# Maximum atomic spin moment, mean nearest-neighbour distance and formation energy for crystals that contain samarium

Each row holds one of 16 crystals that contain samarium. The columns give the maximum atomic spin moment, mean nearest-neighbour distance and formation energy, calculated with PBEsol in the unnamed code.

```
crystal     structure  max. spin moment of an atom (μB)  mean nearest-neighbour distance (Å)  formation energy (eV/atom)
Sm2NbVO8          I-4                               4.9                                 1.89                     -2.9307
SmCdPd          P-62m                               5.6                                 2.89                     -0.6155
SmCoAsF        P4/nmm                               5.4                                 2.38                     -1.9167
Sm2AgAuSb4      P-4m2                               5.5                                 3.00                     -0.6869
SmCoPF         P4/nmm                               5.4                                 2.32                     -2.0922
SmGa3Pt         I-4m2                               5.6                                 2.64                     -0.6882
Li2NdSm       Heusler                               6.0                                 3.31                      0.1774
SmYO2F2           R3m                               4.9                                 2.31                     -3.7319
PaBa2SmO6       Fm-3m                               4.9                                 2.36                     -3.2230
NdSmMg2       Heusler                               5.8                                 3.36                     -0.0484
NdSmZn2       Heusler                               5.7                                 3.13                     -0.2699
SmGd        NiAs type                               7.4                                 3.58                      0.0077
PrSmO3           P2/m                               5.1                                 2.31                     -3.3166
SmY         NiAs type                               6.0                                 3.57                      0.0175
SmCoBiF        P4/nmm                               5.5                                 2.53                     -1.4854
SmClO          P4/nmm                               5.0                                 2.54                     -2.8718
```

The formation energy and the mean nearest-neighbour distance tend to rise together. Where the formation energy is higher, the mean nearest-neighbour distance is mostly larger too. SmCoAsF and SmClO go against this tendency. SmCoAsF has the higher formation energy of the two (-1.9167 eV/atom against -2.8718 eV/atom). Yet its mean nearest-neighbour distance is smaller (2.38 Å against 2.54 Å). The largest mean nearest-neighbour distance in the table belongs to SmGd, at 3.58 Å. The smallest belongs to Sm2NbVO8, at 1.89 Å.